The table lists the band gap on the k-point mesh and maximum atomic spin moment of 11 crystals that contain oxygen, as calculated with PBE+U in VASP. A gap below 0.1 eV counts as zero. The column of mean atomic mass is taken from the formulae and does not depend on the calculations.

```
crystal      structure  mean atomic mass (u)  gap on the k-point mesh (eV)  max. spin moment of an atom (μB)
Li2V3CoO10          Pm                  24.1                          1.04                               2.9
Li3Mn6O13         C2/m                  25.4                          0.00                               3.4
Mg6CrNi3O12        R32                  25.7                          0.00                               2.9
CoP2O4        P4_2/mbc                  26.4                          1.87                               2.7
LiV8GaO16          P-1                  28.5                          1.27                               1.9
Ti2Mn3O8          Cmce                  29.9                          0.38                               4.6
Mn2Co3RuO8        C2/m                  36.8                          0.00                               3.9
Ni5MoO8           C2/m                  37.0                          1.08                               1.8
Lu3VAl5O14        P321                  40.6                          1.62                               1.0
Ba2LaCr3O9          C2                  47.6                          0.68                               2.8
Ba4CrPb3O12       P2/m                  70.7                          0.28                               2.2
```

- The largest maximum atomic spin moment in the table is found for Ti2Mn3O8 (4.6 μB), the smallest for Lu3VAl5O14 (1.0 μB).
- Crystals with a larger maximum atomic spin moment tend to have a smaller band gap on the k-point mesh.
- One departure is seen for Li2V3CoO10, whose maximum atomic spin moment of 2.9 μB is larger than the 2.2 μB of Ba4CrPb3O12, while its band gap on the k-point mesh of 1.04 eV is larger than the 0.28 eV of Ba4CrPb3O12.
- A mean maximum atomic spin moment of 4.0 μB is found for the 3 crystals that contain manganese. The others average 2.3 μB.